Films with (001) faces: ionisation energy, surface energy and mean nearest-neighbour distance

The table below lists ionisation energy, surface energy and mean nearest-neighbour distance for 11 films with (001) faces. All values were calculated with r2SCAN in the unnamed plane-wave code.

| crystal | crystal structure | film | ionisation energy (eV) | surface energy (J/m²) | mean nearest-neighbour distance (Å) |
|---|---|---|---|---|---|
| Rh2WO6(001) | P4_2/mnm | 13.5 Å | 4.282 | 1.651 | 1.93 |
| Pb2TeSe(001) | C2/m | 14.5 Å | 4.243 | 0.317 | 2.99 |
| KNa2SbS4(001) | I-42m | 3.9 Å | 6.460 | 0.215 | 2.59 |
| Nb2Cu3O8(001) | P-1 | 17.3 Å | 7.535 | 1.014 | 1.89 |
| LiNbO3(001) | C2/c | 9.8 Å | 6.509 | 2.310 | 1.86 |
| Al2Ga2GeO8(001) | C2/m | 7.6 Å | 6.980 | 1.443 | 1.81 |
| LaAs(001) | rock salt | 12.2 Å | 3.818 | 0.632 | 3.04 |
| ScN(001) | rock salt | 6.8 Å | 3.626 | 1.380 | 2.19 |
| MgTe(001) | rock salt | 11.9 Å | 5.281 | 0.265 | 2.87 |
| Ba2HfO4(001) | I4/mmm | 6.7 Å | 3.764 | 0.598 | 2.31 |
| RbCl(001) | rock salt | 13.4 Å | 6.309 | 0.131 | 3.28 |

For mean nearest-neighbour distance, RbCl(001) is at the top with 3.28 Å. Al2Ga2GeO8(001) is at the bottom with 1.81 Å. Mean nearest-neighbour distance and surface energy mostly move in opposite directions. Where the mean nearest-neighbour distance is larger, the surface energy is usually lower. Compare LaAs(001) with KNa2SbS4(001). LaAs(001) has the larger mean nearest-neighbour distance of the two, 3.04 Å against 2.59 Å. Its surface energy is still higher, 0.632 J/m² against 0.215 J/m². Similar mean nearest-neighbour distance doesn't mean similar surface energy here. Nb2Cu3O8(001) and LiNbO3(001) have 1.89 Å and 1.86 Å for the first, and 1.014 J/m² and 2.310 J/m² for the second.